Values of work function and mean nearest-neighbour distance across films with (001) faces

This table holds the work function and mean nearest-neighbour distance for 21 films with (001) faces. None of it is measured: the numbers were computed with PBEsol, using SIESTA 5.4.2.

<table>
<tr><th>crystal</th><th>crystal structure</th><th>film</th><th>work function (eV)</th><th>mean nearest-neighbour distance (Å)</th></tr>
<tr><td>VNiPt(001)</td><td>C2/c</td><td>4.3 Å</td><td>4.73</td><td>2.424</td></tr>
<tr><td>ScN(001)</td><td>rock salt</td><td>9.0 Å</td><td>3.30</td><td>2.177</td></tr>
<tr><td>Mg2Zn(001)</td><td>–</td><td>14 Å, Mg at the surface</td><td>2.96</td><td>2.759</td></tr>
<tr><td>Al5Co(001)</td><td>P2/m</td><td>19.4 Å</td><td>3.95</td><td>2.588</td></tr>
<tr><td>CuAg(001)</td><td>P4/nmm</td><td>14.3 Å</td><td>4.30</td><td>2.570</td></tr>
<tr><td>VNiAg(001)</td><td>–</td><td>8 Å, Ag at the surface</td><td>4.30</td><td>2.453</td></tr>
<tr><td>CuAsS(001)</td><td>Pnma</td><td>10.9 Å</td><td>4.84</td><td>2.239</td></tr>
<tr><td>Ba2MoO4(001)</td><td>I4/mmm</td><td>6.7 Å</td><td>0.59</td><td>2.247</td></tr>
<tr><td>AuSn4(001)</td><td>Ccce</td><td>10.0 Å</td><td>4.24</td><td>2.795</td></tr>
<tr><td>VNi2(001)</td><td>Immm</td><td>18.8 Å</td><td>4.44</td><td>2.475</td></tr>
<tr><td>In5Pd2(001)</td><td>–</td><td>13 Å, Pd at the surface</td><td>4.11</td><td>2.729</td></tr>
<tr><td>Li9Al4(001)</td><td>C2/m</td><td>15.5 Å</td><td>2.39</td><td>2.703</td></tr>
<tr><td>Au3Pd4Sn8(001)</td><td>–</td><td>10 Å, Pd at the surface</td><td>4.48</td><td>2.639</td></tr>
<tr><td>NiAs2(001)</td><td>Pnnm</td><td>8.9 Å</td><td>4.73</td><td>2.287</td></tr>
<tr><td>Si(001)</td><td>I4_1/amd</td><td>4.6 Å</td><td>3.85</td><td>2.419</td></tr>
<tr><td>Ga(001)</td><td>Cmce</td><td>6.7 Å</td><td>4.15</td><td>2.696</td></tr>
<tr><td>Nb3Au2(001)</td><td>I4/mmm</td><td>15.1 Å</td><td>4.38</td><td>2.821</td></tr>
<tr><td>YSb(001)</td><td>rock salt</td><td>18.4 Å</td><td>4.05</td><td>3.030</td></tr>
<tr><td>In(001)</td><td>I4/mmm</td><td>15.7 Å</td><td>3.79</td><td>3.280</td></tr>
<tr><td>ZrTiNi2Si4(001)</td><td>–</td><td>10 Å, Zr at the surface</td><td>2.72</td><td>2.351</td></tr>
<tr><td>Sr2CuO3(001)</td><td>Immm</td><td>12.5 Å</td><td>1.83</td><td>2.132</td></tr>
</table>

Of all the entries, In(001) has the largest mean nearest-neighbour distance, at 3.280 Å, and Sr2CuO3(001) has the smallest, at 2.132 Å. As far as this table goes, the mean nearest-neighbour distance and the work function are not related in any obvious way.